Listed below are 13 crystals of three elements with their density and volume per atom. The values were calculated in VASP at the PBE level. The column of mean atomic mass was derived from the formulas alone.

```
crystal             density (g/cm³)  volume per atom (Å³)  mean atomic mass (u)
ZnBe3Se (Cm)                   4.08                 13.94                 34.28
Ge4BC3 (Pmn2_1)                5.50                 12.73                 42.17
Ca2SeO (P4/mmm)                3.44                 21.12                 43.78
In2CuO4 (I4/mmm)               7.08                 11.97                 51.03
ZnBe3Se4 (Pm-3m)               4.82                 17.57                 51.04
Sc3SbP2 (P-4m2)                4.45                 19.81                 53.10
Ge3AsN (Pm-3m)                 5.77                 17.65                 61.36
NaTaO (P6_3/mmc)               6.10                 19.95                 73.31
GaAsSe3 (P6_3/mmc)             5.43                 23.33                 76.31
ZrMoSe4 (P4/mmm)               5.56                 25.05                 83.84
RbCd2Br4 (Cmm2)                3.32                 44.98                 89.99
Tb4WO (P4mm)                   9.36                 24.70                139.26
HfW3Si (Cmmm)                 10.45                 24.10                151.62
```

Crystals with a larger volume per atom mostly had a higher mean atomic mass as well. Ca2SeO and Ge3AsN went against this. With a volume per atom of 21.12 Å³, Ca2SeO exceeded Ge3AsN, at 17.65 Å³, yet the mean atomic mass of Ca2SeO was 43.78 u and thus lower than the 61.36 u of Ge3AsN. A further exception was found for ZnBe3Se and In2CuO4: ZnBe3Se had the larger volume per atom (13.94 Å³ against 11.97 Å³), yet its mean atomic mass was lower than that of In2CuO4 (34.28 u against 51.03 u). The calculated volume per atom was largest for RbCd2Br4 (44.98 Å³) and smallest for In2CuO4 (11.97 Å³). Although ZrMoSe4 and Tb4WO were almost equal in volume per atom (25.05 Å³ and 24.70 Å³), their mean atomic mass was not: 83.84 u for ZrMoSe4 and 139.26 u for Tb4WO.